Elastic constant C12 and minimum optical phonon frequency in a set of crystals that contain aluminium

For 13 crystals that contain aluminium the calculated elastic constant C12 and minimum optical phonon frequency are given below. The calculations used PBE+D3 and were run in CP2K.

| crystal | C12 (GPa) | min. optical phonon at Γ (cm⁻¹) |
|---|---|---|
| Al2TeSe (R3m) | 20.72 | 56.08 |
| Al2SeS (R3m) | 25.86 | 76.55 |
| Al2TeSe2 (R-3m) | 35.76 | -40.96 |
| Al2SbAs (P3m1) | 38.46 | 56.77 |
| Al3Sb2As (I-4m2) | 22.23 | 63.55 |
| Al2SbAs (R3m) | 35.00 | 60.68 |
| Al2PN (R3m) | 69.63 | 154.70 |
| Al4SbAs3 (P-43m) | 46.95 | 83.20 |
| Al2AsP (R3m) | 47.31 | 89.94 |
| Al2GePbI2 (P3m1) | 32.83 | 38.25 |
| AlBSbAs (R3m) | 35.87 | 78.91 |
| AlBSbN (P-6m2) | 128.03 | -232.35 |
| Al3SbAsP (P3m1) | 38.74 | 54.93 |

Minimum optical phonon frequency and elastic constant C12 do not appear to be connected in any clear way here. AlBSbN has the highest elastic constant C12 here, at 128.03 GPa, and Al2TeSe the lowest, at 20.72 GPa. Any negative value among the phonon frequencies below marks an imaginary frequency. Such a frequency tells us that the structure would not stay in this form.